Crystals of two elements: volume per atom and density

The table lists the volume per atom and density of 10 crystals of two elements, calculated with PBE in VASP. Unlike the other columns, the mean atomic mass was obtained from the formula alone.

| crystal | structure | volume per atom (Å³) | mean atomic mass (u) | density (g/cm³) |
|---|---|---|---|---|
| InO3 | Cu3Au type | 10.52 | 41 | 6.42 |
| Fe2Rh | P6/mmm | 11.72 | 72 | 10.13 |
| Zn2O | CdI2 type | 12.23 | 49 | 6.64 |
| Zr2Si | P6/mmm | 18.93 | 70 | 6.16 |
| Si2Se | Pnnm | 19.44 | 45 | 3.85 |
| Na2Rh | CdI2 type | 20.02 | 50 | 4.12 |
| Zr2Mo | cubic Laves | 20.55 | 93 | 7.50 |
| Cu3Sb2 | P6/mmm | 21.80 | 87 | 6.61 |
| Ca4B3 | P4mm | 22.91 | 28 | 2.00 |
| GeCl3 | P1 | 37.96 | 45 | 1.96 |

Crystals with a higher density mostly had a higher mean atomic mass as well. InO3 was an exception when compared with Na2Rh. Its density was higher, 6.42 g/cm³ against 4.12 g/cm³, and yet its mean atomic mass was lower, 41 u against 50 u. The lower density of Na2Rh compared with InO3, despite its heavier atoms, came from its larger volume per atom: 20.02 Å³ against 10.52 Å³. Zn2O and Zr2Si formed a further exception: Zn2O had the higher density of the two (6.64 g/cm³ against 6.16 g/cm³), yet its mean atomic mass of 49 u was lower than the 70 u of Zr2Si. For Zr2Si the atoms were heavier on average than for Zn2O, but they took up more room (18.93 Å³ against 12.23 Å³), and this made Zr2Si the less dense one.

Densities calculated with PBE are usually slightly too low because the volumes are usually slightly larger than measured.